## Calculation of band gap, volume per atom and formation energy for crystals that contain mercury

The table lists the band gap, volume per atom and formation energy of 8 crystals that contain mercury, as calculated with HSE06 in the unnamed code. The mean atomic mass in the table is not a result of the calculations but follows from the formula.

```
crystal      structure  band gap (eV)  mean atomic mass (u)  volume per atom (Å³)  formation energy (eV/atom)
HgPb3Se4         P-43m          0.247                142.26                  37.4                       -0.34
GaAgHg2Te4       I-42m          0.558                136.15                  33.1                       -0.34
HgZnTe2          I-42d          0.954                130.29                  32.0                       -0.45
HgPb2SeS2        P-3m1          0.747                126.35                  25.4                       -0.38
Cu2HgSiTe4       I-42m          0.861                108.27                  28.2                       -0.24
AlGaCu10Hg4       Cmmm          0.000                 95.91                  14.5                       -0.03
Zn2HgSe3            P1          0.971                 94.71                  22.7                       -0.52
HgCN2             R-3m          1.778                 60.15                  14.1                        0.55
```

For HgPb3Se4 a volume per atom of 37.4 Å³ was obtained, the largest in the set, and for HgCN2 one of 14.1 Å³, the smallest. Crystals with a larger volume per atom tend to have a higher mean atomic mass as well.

Against the trend, a larger volume per atom is found for Cu2HgSiTe4 than for HgPb2SeS2 (28.2 Å³ and 25.4 Å³), whereas the mean atomic mass of Cu2HgSiTe4 is lower: 108.27 u, compared with 126.35 u. The mean volume per atom is 31.1 Å³ for the 3 crystals that contain tellurium and 22.8 Å³ for all others.

It is not shown by calculations of this kind whether all of these crystals can be made, and some of them exist only on paper.